Below you will find 19 crystals of space group Cmcm. Their density of states near the Fermi level and formation energy were calculated with PBEsol, and Quantum ESPRESSO was the program used. Keep in mind that the mean atomic mass needs no calculation of this kind, since the formula already fixes it.

| crystal | DOS within 0.2 eV of the Fermi level (states/eV per atom) | formation energy (eV/atom) | mean atomic mass (u) |
|---|---|---|---|
| ZrAl | 0.77 | -0.4775 | 59 |
| AlMoB | 0.23 | -0.4868 | 45 |
| Al2Co | 0.44 | -0.3515 | 38 |
| LaAu | 0.72 | -0.7808 | 168 |
| HfSi2 | 0.23 | -0.6598 | 78 |
| AlNiRu | 0.91 | -0.2400 | 62 |
| AlRhRu | 1.07 | -0.2140 | 77 |
| ScSi | 0.52 | -0.9110 | 37 |
| BaSn | 0.40 | -0.7566 | 128 |
| AlSb | 0.34 | 0.0022 | 74 |
| LaCoGe2 | 0.58 | -0.7213 | 86 |
| LiBi2 | 0.41 | -0.2035 | 142 |
| Al2Ni | 0.42 | -0.3403 | 38 |
| Ti3Sn | 0.93 | -0.3557 | 66 |
| SrNbO3 | 0.34 | -2.8312 | 46 |
| TiAl2 | 0.72 | -0.3567 | 34 |
| CaSi | 0.46 | -0.5871 | 34 |
| CaBi2 | 0.38 | -0.5941 | 153 |
| Re3B | 0.55 | -0.2256 | 142 |

Two crystals, Al2Co and Ti3Sn, have nearly equal formation energy (-0.3515 eV/atom, -0.3557 eV/atom). Their density of states near the Fermi level, on the other hand, is clearly different: 0.44 states/eV per atom compared with 0.93 states/eV per atom. Within this table, knowing the formation energy of a crystal does not help to predict its density of states near the Fermi level in any clear way.